### Young's modulus, Debye temperature, longitudinal speed of sound and formation energy of crystals of the CsCl type

The table lists Young's modulus, Debye temperature, longitudinal speed of sound and formation energy for 11 crystals of the CsCl type, all calculated at the PBEsol level with SIESTA.

| crystal | Young's modulus (GPa) | elastic Debye temperature (K) | longitudinal speed of sound (km/s) | formation energy (eV/atom) |
|---|---|---|---|---|
| ScRu | 161 | 374 | 5.641 | -0.53 |
| TaW | 217 | 275 | 4.495 | -0.10 |
| NbMo | 236 | 400 | 6.085 | -0.13 |
| VMo | 201 | 406 | 6.278 | -0.13 |
| ZrRu | 226 | 396 | 5.831 | -0.66 |
| AlRh | 265 | 498 | 6.535 | -1.09 |
| LiMg | 47 | 468 | 6.415 | -0.07 |
| TaNb | 151 | 267 | 4.593 | 0.00 |
| VCr | 186 | 452 | 6.858 | -0.08 |
| YZn | 95 | 298 | 4.527 | -0.31 |
| TiRu | 307 | 503 | 6.713 | -0.77 |

At 0.00 eV/atom, the formation energy of TaNb is the highest in the set, while AlRh sits at the bottom with -1.09 eV/atom. Crystals with a higher formation energy mostly have a lower Young's modulus, though not in every case.

Compare TaW with ScRu. The formation energy of TaW is -0.10 eV/atom, that of ScRu -0.53 eV/atom, and yet the Young's modulus of TaW (217 GPa) is higher than that of ScRu (161 GPa). Here too the tendency breaks down. With -0.08 eV/atom, VCr has a higher formation energy than YZn (-0.31 eV/atom). Its Young's modulus of 186 GPa is nonetheless higher than the 95 GPa found for YZn. The 3 crystals that contain ruthenium have a mean formation energy of -0.65 eV/atom. The others average -0.24 eV/atom.